In this experiment the substitution energy, change in volume per atom and distance to the site's neighbours of 12 silicon-doped crystals that contain nitrogen were computed with PBEsol, and VASP was used for all runs. The table collects the results.

```
crystal	crystal structure	defect	substitution energy (eV)	change in volume (%)	mean distance to neighbours (Å)
ScInN2	P4/mmm	Si-doped, cell of 32 atoms	-1.135	-1.9	2.053
Ga4AsN3	P-43m	Si-doped, cell of 32 atoms	-1.035	-0.9	1.918
Al3Ga2In3N8	P3m1	Si-doped, cell of 48 atoms	-0.476	-0.4	1.800
AlGa4N5	R3m	Si-doped, cell of 40 atoms	0.151	-0.3	1.794
ScGaInN3	P3m1	Si-doped, cell of 24 atoms	0.174	-1.1	2.029
GaAlN2	Pmc2_1	Si-doped, cell of 32 atoms	0.710	0.1	1.786
AlIn2N3	P3m1	Si-doped, cell of 24 atoms	1.298	-0.1	1.848
AlBN2	P3m1	Si-doped, −2% biaxial strain in the (0001) plane, cell of 32 atoms	1.899	0.1	1.748
TaCr3CN3	P3m1	Si-doped, cell of 32 atoms	2.483	3.3	2.309
Li3BN2	P4_2/mnm	Si-doped, cell of 24 atoms	2.791	5.4	1.641
TiW3C2N2	P3m1	Si-doped, cell of 32 atoms	3.499	3.1	2.308
AlB5N6	R3	Si-doped, cell of 48 atoms	11.098	4.2	1.842
```

Of all crystals in the table, Si-doped AlB5N6 has the highest substitution energy, at 11.098 eV, and Si-doped ScInN2 the lowest, at −1.135 eV. In most pairs of crystals, the one with the larger change in volume per atom also has the higher substitution energy.

Si-doped Al3Ga2In3N8 and Si-doped ScGaInN3 go against this tendency: Si-doped Al3Ga2In3N8 has the larger change in volume per atom (−0.4 % against −1.1 %), yet its substitution energy is lower, −0.476 eV against 0.174 eV. Splitting the table into the 3 crystals that contain boron and the rest gives mean substitution energy values of 5.263 eV and 0.630 eV.

The defects are neutral, and their energies are for atoms exchanged with the pure elements.